For 15 crystals that contain niobium we give the mean nearest-neighbour distance and formation energy. All values were computed with r2SCAN using VASP.

```
crystal     structure  mean nearest-neighbour distance (Å)  formation energy (eV/atom)
BaCaZrNbO6         Cm                                 2.15                      -3.311
Sr3Ta2NbO9      P-3m1                                 2.17                      -3.158
HfNbN2             C2                                 2.18                      -1.623
Hf4Nb3C7         C2/m                                 2.27                      -0.997
Nb2CS        P6_3/mmc                                 2.31                      -0.980
TaNb5CN2           Cm                                 2.16                      -0.937
TiTaNbC3           Pm                                 2.19                      -0.867
TaNbCN            P-6                                 2.11                      -0.841
ZrNbPt2          Amm2                                 2.74                      -0.839
Nb6As5P            C2                                 2.60                      -0.825
Nb5P6        P6_3/mcm                                 2.51                      -0.758
NbSi        NiAs type                                 2.66                      -0.320
TiTaNb2Re4       P2/m                                 2.71                      -0.278
HfNbW2Si4        Pmm2                                 2.57                      -0.172
TaNbBi2            Cm                                 2.87                       0.410
```

The extremes of formation energy are TaNbBi2 with 0.410 eV/atom and BaCaZrNbO6 with -3.311 eV/atom. The mean nearest-neighbour distance and the formation energy tend to rise together. Compare HfNbN2 with TaNbCN: the mean nearest-neighbour distance is 2.18 Å and 2.11 Å respectively, so HfNbN2 has the larger mean nearest-neighbour distance, yet its formation energy is lower (-1.623 eV/atom against -0.841 eV/atom).